**Calculated maximum atomic spin moment and gap between filled and empty levels of point defects in crystals that contain titanium**

For 7 point defects in crystals that contain titanium, the table gives the maximum atomic spin moment and gap between filled and empty levels as obtained from PBE+U calculations carried out with SIESTA 5.4.2. The crystal structures used here had been relaxed beforehand with PBE.

| crystal | crystal structure | defect | max. spin moment of an atom (μB) | gap between filled and empty levels (eV) |
|---|---|---|---|---|
| PbTiO3 | P4mm | 25% Sb | 0.27 | 0.17 |
| BaSrTi2O6 | R3m | Ti vacancy (site 1 of 2), cell of 29 atoms | 0.85 | 0.00 |
| Sr5ZrTi4O15 | R-3m | Ti vacancy (site 2 of 2), cell of 24 atoms | 0.54 | 0.00 |
| Ti3MnO8 | P6_3mc | Ta-doped, cell of 24 atoms | 3.85 | 1.45 |
| NaTi2BiO6 | C2/m | F-doped, cell of 30 atoms | 0.57 | 0.36 |
| BaTiO3 | Amm2 | P-doped, cell of 30 atoms | 0.58 | 0.83 |
| SrTiO3 | cubic perovskite | Fe-doped, cell of 40 atoms | 3.75 | 0.00 |

Knowing the maximum atomic spin moment of a crystal in this table tells us little about its gap between filled and empty levels. Averaged over the 3 crystals that contain strontium, the gap between filled and empty levels is 0.00 eV. For the remaining crystals the mean is 0.70 eV.